**Calculated density of states near the Fermi level and mean nearest-neighbour distance of crystals of space group I4/mmm**

Below are calculated density of states near the Fermi level and mean nearest-neighbour distance for 9 crystals of space group I4/mmm. The values come from r2SCAN calculations run in VASP 6.6.1.

| crystal | DOS within 0.2 eV of the Fermi level (states/eV per atom) | mean nearest-neighbour distance (Å) |
|---|---|---|
| Ni2PdSi6 | 0.29 | 2.36 |
| AlCd2 | 0.27 | 2.72 |
| CaIr2As2 | 0.36 | 2.62 |
| HfTaGe | 0.41 | 2.75 |
| TaNb2P3 | 0.74 | 2.49 |
| SrMnPb2 | 0.45 | 3.11 |
| LiAg3 | 0.28 | 2.85 |
| BaCu2As2 | 0.46 | 2.65 |
| Hf2WC3 | 0.33 | 2.22 |

Sorting by density of states near the Fermi level leaves the mean nearest-neighbour distance without a recognizable pattern. SrMnPb2 has the largest mean nearest-neighbour distance in the table (3.11 Å), and Hf2WC3 has the smallest mean nearest-neighbour distance (2.22 Å).